This table covers 6 indium-doped crystals. It shows substitution energy, change in volume per atom and density of states near the Fermi level. These were computed with PBEsol, using the unnamed plane-wave code.

```
crystal  crystal structure                      defect  substitution energy (eV)  change in volume (%)  DOS within 0.4 eV of the Fermi level (states/eV per atom)
NbN              NiAs type  In-doped, cell of 36 atoms                     4.884                 1.198                                                        0.3
ZrN              rock salt  In-doped, cell of 32 atoms                     5.272                 0.537                                                        0.3
CoSi2             fluorite  In-doped, cell of 48 atoms                     3.966                 3.161                                                        0.3
Ta5Si3              I4/mcm  In-doped, cell of 32 atoms                     2.045                 1.594                                                        0.3
Al                  I4/mmm  In-doped, cell of 36 atoms                     0.656                 1.653                                                        0.4
Ge2Sn3                  Cm  In-doped, cell of 30 atoms                     0.067                -0.181                                                        0.4
```

Sorting by density of states near the Fermi level gives no clear order in change in volume per atom. The two look unrelated in this set. The change in volume per atom ranges from -0.181 % for In-doped Ge2Sn3 to 3.161 % for In-doped CoSi2. Defect energies are given for neutral defects, with atoms taken from or added to the pure elements.